# On the minimum optical phonon frequency, band gap and maximum zone-centre phonon frequency without LO shift of crystals of space group R-3m that contain oxygen

For 8 crystals of space group R-3m that contain oxygen, the minimum optical phonon frequency, band gap and maximum zone-centre phonon frequency without LO shift were computed with VASP using PBEsol. The values are collected in the table below. The column for mean atomic mass stands apart from the others, being derived from the formula rather than calculated.

| crystal | min. optical phonon at Γ (cm⁻¹) | mean atomic mass (u) | band gap (eV) | max. phonon at Γ, no LO shift (cm⁻¹) |
|---|---|---|---|---|
| SrZnO2 | 117 | 46.25 | 2.3 | 753 |
| Zn2Al3GaO8 | 177 | 29.24 | 3.5 | 734 |
| CoNiO2 | 189 | 37.41 | 0.0 | 727 |
| Sr3Bi2O8 | -130 | 62.22 | 1.2 | 722 |
| LiHg3O2 | -203 | 106.78 | 0.0 | 713 |
| Mg2Al3InO8 | 144 | 26.60 | 3.5 | 690 |
| Mg3ZnO4 | 126 | 25.29 | 3.3 | 649 |
| KCrO2 | 138 | 30.77 | 1.0 | 537 |

Of the crystals listed, 3 contain zinc. Their mean band gap is 3.0 eV, against 1.1 eV for the remainder. Where the mean atomic mass is higher, the band gap is usually smaller. A comparison of SrZnO2 with KCrO2 runs the other way. With 46.25 u against 30.77 u, the mean atomic mass of SrZnO2 is higher, while its band gap, 2.3 eV against 1.0 eV, is larger. A further exception is provided by Sr3Bi2O8 and CoNiO2. Although Sr3Bi2O8 has the higher mean atomic mass (62.22 u against 37.41 u), its band gap is larger than that of CoNiO2 (1.2 eV against 0.0 eV). When a phonon frequency in the table is negative, it stands for an imaginary frequency. The structure in question is then not stable in this form.